### Films that contain manganese: mean nearest-neighbour distance and surface energy

The table below gives the mean nearest-neighbour distance and surface energy of 10 films that contain manganese, calculated with MACE-MPA-0 in MACE.

| crystal | crystal structure | film | mean nearest-neighbour distance (Å) | surface energy (J/m²) |
|---|---|---|---|---|
| MnB(001) | Pnma | 8.2 Å | 1.9258 | 3.0 |
| MnFeB2(100) | Pmn2_1 | 7.4 Å | 1.9171 | 2.8 |
| VMn(110) | CsCl type | 6.1 Å | 2.4732 | 2.6 |
| Mn2Co2SiGe(11-20) | P-6m2 | 4.0 Å | 2.4508 | 1.6 |
| MnCoNiPd(110) | Pmm2 | 6.3 Å | 2.4874 | 1.5 |
| CaMn2Ge2(100) | I4/mmm | 3.9 Å | 2.5641 | 1.3 |
| MnInNi2(110) | Heusler | 4.3 Å | 2.5167 | 1.2 |
| MnSb(10-10) | NiAs type | 6.9 Å | 2.7119 | 0.7 |
| MnPtTe2(10-10) | P-3m1 | 14.8 Å | 2.7839 | 0.2 |
| MnCdTe2(10-10) | P-3m1 | 7.3 Å | 2.8479 | 0.2 |

Here mean nearest-neighbour distance and surface energy tend to go in opposite directions: where the mean nearest-neighbour distance is larger, the surface energy is mostly lower. A counterexample is MnB(001), which has a larger mean nearest-neighbour distance than MnFeB2(100) (1.9258 Å against 1.9171 Å) and still a surface energy that is higher (3.0 J/m² against 2.8 J/m²).